### Table of band gaps for crystals of three elements

What follows is a table of band gaps for 17 crystals of three elements, computed with RPBE+U in VASP. For the crystal structures, a relaxation with another method, PBEsol, was done first. Unlike the other columns, the mean atomic mass is simply worked out from the formula and is not a computed result.

| crystal | structure | mean atomic mass (u) | band gap (eV) |
|---|---|---|---|
| ScBO3 | R-3c | 21 | 4.36 |
| TiBO3 | R-3c | 21 | 0.00 |
| VBO3 | R-3c | 22 | 1.94 |
| TiSi2O6 | C222 | 22 | 4.58 |
| InBO3 | R-3c | 35 | 3.09 |
| CrSnO3 | R3c | 44 | 0.00 |
| MnSnO3 | R3c | 44 | 0.75 |
| ZnSnO3 | R3c | 46 | 1.76 |
| LuBO3 | R-3c | 47 | 5.33 |
| HfVO4 | I-4m2 | 49 | 0.00 |
| HfGeO4 | I-4m2 | 53 | 3.05 |
| ZrHfO4 | I-4m2 | 56 | 4.18 |
| LiYSe2 | R-3m | 63 | 1.49 |
| SnPbO3 | R3c | 75 | 1.70 |
| LiGdSe2 | R-3m | 81 | 1.18 |
| TiPb3O5 | I4/mcm | 83 | 1.76 |
| ZrPb3O5 | I4/mcm | 88 | 1.57 |

In this table the band gap and the mean atomic mass show no clear relation to each other.